The table below lists the mean nearest-neighbour distance and net spin moment per atom of 8 crystals of space group P4/nmm, calculated with rev-vdW-DF2 in VASP. The column for mean atomic mass follows from each formula and is not an output of the calculations.

| crystal | mean atomic mass (u) | mean nearest-neighbour distance (Å) | net moment per atom (μB) |
|---|---|---|---|
| Fe3Se2S | 60 | 2.23 | 0.01 |
| Co3Se2S | 61 | 2.24 | 0.13 |
| Cd2FeClO3 | 52 | 2.16 | 0.59 |
| Ca2FeClO3 | 31 | 2.18 | 0.59 |
| Sr2FeClO3 | 45 | 2.26 | 0.60 |
| FeCuTeO | 66 | 2.29 | 0.87 |
| FeTe | 92 | 2.57 | 0.99 |
| FeCuSO | 42 | 2.16 | 0.99 |

Mean nearest-neighbour distance and mean atomic mass tend to rise together here, with some exceptions. Against the tendency, Sr2FeClO3 shows a larger mean nearest-neighbour distance than Fe3Se2S (2.26 Å vs. 2.23 Å), while its mean atomic mass is lower (45 u vs. 60 u).